The table lists the calculated minimum direct gaps of 14 crystals that contain oxygen, obtained at the LDA level with FLEUR MaX-R8.1. Before these calculations, the crystal structures had been relaxed with PBEsol. The column of mean atomic masses derived from the formulas, not from the calculations.

| crystal | minimum direct gap (eV) | mean atomic mass (u) |
|---|---|---|
| BaHfAl2O6 (P4/mmm) | 2.5 | 46.6 |
| TaIrO4 (P2_1/c) | 0.7 | 72.9 |
| YBiSbBrO4 (I4/mmm) | 1.5 | 70.4 |
| GeO2 (P3_221) | 3.3 | 34.9 |
| AlGaIn2O6 (P-6m2) | 2.1 | 42.2 |
| TiSnPb2O6 (I4mm) | 2.6 | 67.7 |
| YAlO3 (Imma) | 4.3 | 32.8 |
| PbTiO3 (Amm2) | 2.3 | 60.6 |
| BaTi3Pb2O9 (Cmmm) | 1.8 | 56.0 |
| La4MgP4O (P-43m) | 0.2 | 72.0 |
| Li2O (antifluorite) | 5.4 | 10.0 |
| Sr2HfSnO6 (I4/m) | 4.1 | 56.8 |
| BaSn2PbO6 (P4/mmm) | 1.8 | 67.8 |
| NbInO4 (Cmmm) | 2.0 | 45.3 |

The largest minimum direct gap belonged to Li2O (5.4 eV), the smallest to La4MgP4O (0.2 eV). Broadly, the crystals with the larger minimum direct gaps were those with the lower mean atomic masses. The tendency did not hold for TiSnPb2O6 and NbInO4. Although TiSnPb2O6 had the larger minimum direct gap, 2.6 eV against 2.0 eV, its mean atomic mass was higher (67.7 u against 45.3 u).